Calculations with r2SCAN in VASP give the density and lattice parameter a shown here. The set holds 6 crystals of space group P4/nmm that contain germanium. The formula fixes the mean atomic mass. It is not an output of the calculations.

| crystal | mean atomic mass (u) | density (g/cm³) | a (Å) |
|---|---|---|---|
| KAlGe | 46 | 3.0 | 4.286 |
| NaAlGe | 41 | 3.2 | 4.144 |
| LiAlGe | 36 | 3.3 | 4.031 |
| GeClF | 42 | 4.1 | 3.700 |
| ZrAgGe2 | 86 | 7.9 | 3.863 |
| CoPdGe | 79 | 9.7 | 3.593 |

At the top of the range is KAlGe, with the largest lattice parameter a: 4.286 Å. At the bottom is CoPdGe, with 3.593 Å. Density and lattice parameter a tend to move in opposite directions. Where the density is higher, the lattice parameter a is mostly smaller. ZrAgGe2 goes against this. Its density is higher than that of GeClF, 7.9 g/cm³ against 4.1 g/cm³. Yet its lattice parameter a is larger: 3.863 Å against 3.700 Å.